This report covers 9 films with (110) faces. Their surface energy and electron affinity were obtained from PBEsol calculations carried out in ABINIT and are given in the following table.

| crystal | crystal structure | film | surface energy (J/m²) | electron affinity (eV) |
|---|---|---|---|---|
| CsI(110) | rock salt | 13.5 Å | 0.15 | 1.7 |
| RbBr(110) | rock salt | 19.4 Å | 0.21 | 1.7 |
| CaCl2(110) | fluorite | 9.4 Å | 0.27 | 1.7 |
| LiSi2N3(110) | Cmc2_1 | 9.2 Å | 1.81 | 1.9 |
| NaBr(110) | rock salt | 8.4 Å | 0.29 | 2.3 |
| BaTiS4(110) | C2/c | 12.7 Å | 0.28 | 3.5 |
| AlP(110) | zinc blende | 15.5 Å | 1.00 | 4.6 |
| LuVO4(110) | I4_1/amd | 4.9 Å | 0.82 | 4.7 |
| BP(110) | zinc blende | 6.4 Å | 2.18 | 5.2 |

In general, the larger the electron affinity, the higher the surface energy, with some exceptions. BaTiS4(110) and LiSi2N3(110) form an exception: the larger electron affinity belongs to BaTiS4(110) (3.5 eV, compared with 1.9 eV), whereas its surface energy (0.28 J/m²) is lower than that of LiSi2N3(110) (1.81 J/m²).